Band gap, electron affinity, surface energy and ionisation energy of films that contain aluminium

The following table covers 11 films that contain aluminium. Their band gap, electron affinity, surface energy and ionisation energy are not measured values but results of PBEsol calculations that I carried out with ABINIT 10.8.3.

```
crystal           crystal structure    film  band gap (eV)  electron affinity (eV)  surface energy (J/m²)  ionisation energy (eV)
AlPO4(100)                      I-4  10.1 Å           3.87                    4.55                  1.088                     8.4
LiAlO2(001)                P4_12_12   6.3 Å           3.83                    2.55                  1.677                     6.4
Al2O3(11-20)                    R-3   9.6 Å           3.70                    3.66                  1.926                     7.4
AlGaO3(100)                    C2/m  11.8 Å           3.23                    3.95                  0.564                     7.2
LiAlS2(11-20)                  P3m1   9.4 Å           2.25                    3.76                  0.343                     6.0
Al2GaP3(010)                   Imm2  11.6 Å           1.16                    4.39                  1.031                     5.6
AlGa2AsP2(010)                   Cm   7.8 Å           1.09                    4.27                  0.843                     5.4
AlSb(11-20)                wurtzite  10.9 Å           1.07                    3.94                  0.574                     5.0
AlGa5P6(010)                     Cm  17.3 Å           0.95                    4.43                  0.884                     5.4
AlB2Sb2As(11-20)               P3m1   7.6 Å           0.37                    4.51                  0.971                     4.9
AlGa2P3(100)                   Imm2   5.8 Å           0.35                    5.16                  0.981                     5.5
```

As a tendency, the band gap and the ionisation energy rise together: the crystals whose band gap is larger are mostly those whose ionisation energy is higher. AlSb(11-20) does not fit this tendency: its band gap is larger than that of AlGa2P3(100) (1.07 eV against 0.35 eV), yet its ionisation energy is lower (5.0 eV against 5.5 eV).